This table gives calculated defect formation energy and outward shift of the neighbours for 14 point defects in crystals that contain nickel. The method is SevenNet-l3i5, and the calculations were done in SevenNet.

| crystal | crystal structure | defect | defect formation energy (eV) | mean outward shift of neighbours (Å) |
|---|---|---|---|---|
| ZrNi2 | cubic Laves | Ni-on-Zr antisite, cell of 24 atoms | -1.57 | -0.047 |
| CoNi3Si8 | Pm-3m | Co-on-Ni antisite, cell of 24 atoms | -0.59 | -0.030 |
| Ni2Cu7 | P-31m | Ni-on-Cu antisite (next to 6 Cu and 6 Ni), cell of 27 atoms | 0.00 | -0.010 |
| MnFeNi6 | Fm-3m | Fe-on-Mn antisite, cell of 32 atoms | 0.06 | 0.001 |
| NiPt3 | Cu3Au type | Pt-on-Ni antisite, cell of 32 atoms | 0.14 | 0.031 |
| Co3NiSi3Ge | R3 | Ge vacancy, cell of 31 atoms | 0.60 | -0.026 |
| CoNi4Si10 | Immm | Si vacancy (next to 4 Ni), cell of 29 atoms | 0.61 | 0.014 |
| Ni2P | P-62m | Ni vacancy (4-fold site), cell of 26 atoms | 0.68 | -0.078 |
| YNi2B2C | I4/mmm | C vacancy, cell of 29 atoms | 0.98 | 0.036 |
| FeNi4Pd2Pt | P4mm | Ni vacancy (next to 4 Ni, 4 Pd and 4 Pt), cell of 31 atoms | 1.02 | -0.019 |
| NiCu2 | I4/mmm | Ni vacancy, cell of 26 atoms | 1.08 | -0.020 |
| Ni3PtSi4 | Pm | Ni vacancy (site 2 of 3), cell of 31 atoms | 1.44 | -0.050 |
| Zn2NiCu | Pmmm | Zn vacancy, cell of 31 atoms | 1.47 | -0.048 |
| NiS | NiAs type | S-on-Ni antisite, cell of 36 atoms | 2.99 | 0.050 |

The outward shift of the neighbours does not follow the defect formation energy in any consistent way here. The defects carry no charge. Atoms removed or added are exchanged with the pure elements.